Here you find 21 crystals that contain germanium with their Poisson's ratio and product of resistivity and mean free path, all calculated with PBEsol using the unnamed code.

| crystal | Poisson's ratio | resistivity × mean free path (×10⁻¹⁶ Ω m²) |
|---|---|---|
| WMoSi2Ge2 (P4mm) | 0.18 | 47.97 |
| Ni2Pd2SiGe (P4mm) | 0.34 | 26.45 |
| NbWSi3Ge (P4mm) | 0.18 | 22.71 |
| TiRuGe (P4/nmm) | 0.35 | 20.55 |
| WGeC2 (P3m1) | 0.30 | 18.97 |
| Ti3AlGe (Pm-3m) | 0.31 | 18.21 |
| TaWSi2Ge2 (Cmmm) | 0.18 | 17.44 |
| PtGe2 (Pnnm) | 0.31 | 17.12 |
| TiMoGe (P3m1) | 0.42 | 16.71 |
| HfTaV2Ge2 (P4mm) | 0.35 | 16.52 |
| LaCd2Ge2 (P-3m1) | 0.35 | 15.42 |
| SrPdGe3 (I4mm) | 0.32 | 15.39 |
| TiTaV2Ge2 (P4mm) | 0.38 | 15.11 |
| WMoGeC (P3m1) | 0.25 | 15.05 |
| ZrTaGe2 (R-3m) | 0.31 | 14.75 |
| TiWSi2Ge2 (P4mm) | 0.19 | 14.59 |
| Ni2SiGe (Pmm2) | 0.34 | 12.62 |
| HfTiSi3Ge (C2) | 0.21 | 12.54 |
| LiAuGe (P6_3/mmc) | 0.36 | 11.82 |
| Pt4SiGe (P4/mmm) | 0.36 | 11.47 |
| Sc2Ge (P6_3/mmc) | 0.30 | 10.54 |

No crystal in the table has a product of resistivity and mean free path above that of WMoSi2Ge2 (47.97 ×10⁻¹⁶ Ω m²) or below that of Sc2Ge (10.54 ×10⁻¹⁶ Ω m²). In this table, product of resistivity and mean free path and Poisson's ratio are not related in any clear way. A similar product of resistivity and mean free path does not guarantee a similar Poisson's ratio. For ZrTaGe2 I get 14.75 ×10⁻¹⁶ Ω m² and 0.31, for TiWSi2Ge2 14.59 ×10⁻¹⁶ Ω m² and 0.19.